Calculated elastic constant C33, elastic constant C11, volume per atom and bulk modulus for crystals that contain tungsten

We calculated the elastic constant C33, elastic constant C11, volume per atom and bulk modulus of 7 crystals that contain tungsten with PET-OMat-S in UPET, and the table collects the results.

| crystal | structure | C33 (GPa) | C11 (GPa) | volume per atom (Å³) | bulk modulus (GPa) |
|---|---|---|---|---|---|
| WMo3N4 | P-3m1 | 725.65 | 593 | 10.13 | 359.14 |
| Ru8W | I4/mmm | 405.65 | 529 | 14.09 | 287.80 |
| W2MoO9 | P4/mmm | 567.63 | 572 | 14.21 | 210.68 |
| AlRuW | P-62m | 205.36 | 313 | 14.94 | 205.16 |
| NbVWSi6 | I4mm | 369.21 | 268 | 13.79 | 178.23 |
| WSO6 | P4/mmm | 448.11 | 444 | 12.58 | 153.68 |
| TiAgRuW | P4mm | 133.30 | 267 | 16.30 | 147.07 |

The elastic constant C11 and the elastic constant C33 tend to rise together: a higher elastic constant C11 usually means a higher elastic constant C33. The tendency does not hold for Ru8W and WSO6. Although Ru8W has the higher elastic constant C11, 529 GPa compared with 444 GPa, its elastic constant C33 of 405.65 GPa is lower than the 448.11 GPa of WSO6. The 3 crystals that contain ruthenium have a mean elastic constant C33 of 248.10 GPa, the others one of 527.65 GPa. Among these crystals, TiAgRuW has the lowest elastic constant C33, 133.30 GPa, while that of WMo3N4 is highest, 725.65 GPa.